## Table of effective electron mass and band gap, crystals that contain niobium

The table lists effective electron mass and band gap for 8 crystals that contain niobium, calculated with PBE in CP2K. Geometry came from a prior r2SCAN relaxation.

```
crystal	structure	electron mass (mₑ)	band gap (eV)
K3TaNb2B2O12	Amm2	0.58	2.210
Ca2NbBiO6	I4/m	0.60	1.990
K3Ta2NbB2O12	Amm2	0.61	2.414
K3NbSe4	R3c	1.03	1.738
Rb3NbO8	I-42m	2.14	2.869
LuNbO4	P2/c	2.26	3.357
Y2TaNbO8	P2	3.56	3.553
Lu2TaNbO8	P2	4.14	3.532
```

As a rule, the band gap is larger in crystals whose effective electron mass is larger. K3NbSe4 and K3TaNb2B2O12 break the pattern. Effective electron mass: 1.03 mₑ for K3NbSe4, 0.58 mₑ for K3TaNb2B2O12. Band gap: 1.738 eV for K3NbSe4, 2.210 eV for K3TaNb2B2O12, so the band gap of K3NbSe4 is smaller. For the 3 crystals that contain potassium, the mean effective electron mass comes to 0.74 mₑ. The other crystals give 2.54 mₑ.